## Computed elastic constant C11, elastic constant C13 and Young's modulus for a set of crystals that contain aluminium

For 18 crystals that contain aluminium, the elastic constant C11, elastic constant C13 and Young's modulus were determined by calculation. The method was PET-OMat-S and the code was UPET 0.3.1.

| crystal | structure | C11 (GPa) | C13 (GPa) | Young's modulus (GPa) |
|---|---|---|---|---|
| Ti2AlW2C3 | P3m1 | 397 | 122 | 336.61 |
| Al4CoPtRu2 | P4/mmm | 277 | 125 | 244.27 |
| ScAl2BiO6 | R3 | 331 | 73 | 226.09 |
| Hf4AlInC2 | P-6m2 | 266 | 70 | 221.40 |
| AlGa4B3As4N4 | P3m1 | 226 | 44 | 184.69 |
| Al3NiPtIr | P4mm | 260 | 166 | 182.82 |
| Al3Ru3W2 | P-6m2 | 314 | 175 | 168.49 |
| TiNbAl2Pt4 | P4/mmm | 239 | 143 | 164.44 |
| Zn2Al3Ni5 | P4/mmm | 178 | 145 | 138.33 |
| Ti2AlPd2P | R3m | 209 | 91 | 126.91 |
| TiAl2Ag | R3m | 141 | 40 | 96.37 |
| ZnAl4As4Se | R3m | 120 | 31 | 94.26 |
| Al2NiCu5 | R-3m | 248 | 70 | 91.62 |
| Al3NiCuRu | P3m1 | 269 | 86 | 88.40 |
| AlGaIn2As4 | P3m1 | 94 | 27 | 75.22 |
| Al3Ga3Sb5P | P3m1 | 88 | 23 | 70.50 |
| TiAl2GaAs4 | P-4m2 | 103 | 51 | 59.88 |
| NbAlRhW | P4mm | 203 | 157 | 47.17 |

- The highest elastic constant C11 in the table belongs to Ti2AlW2C3 (397 GPa), and the lowest to Al3Ga3Sb5P (88 GPa).
- A higher elastic constant C11 is, for the most part, accompanied by a higher Young's modulus.
- Al3NiCuRu and AlGa4B3As4N4 run counter to this tendency. The elastic constant C11 of Al3NiCuRu (269 GPa) exceeds that of AlGa4B3As4N4 (226 GPa), whereas the Young's modulus of Al3NiCuRu (88.40 GPa) is lower than that of AlGa4B3As4N4 (184.69 GPa).
- Likewise, Al2NiCu5 exceeds Zn2Al3Ni5 in elastic constant C11, with a higher value of 248 GPa against 178 GPa, whilst its Young's modulus of 91.62 GPa is lower than the 138.33 GPa obtained for Zn2Al3Ni5.
- Hf4AlInC2 and Al3NiCuRu have nearly the same elastic constant C11 (266 GPa and 269 GPa) but clearly different values of the Young's modulus (221.40 GPa and 88.40 GPa).
- Averaged over the 4 crystals that contain gallium, the elastic constant C11 is 128 GPa. For the other crystals the mean is 247 GPa.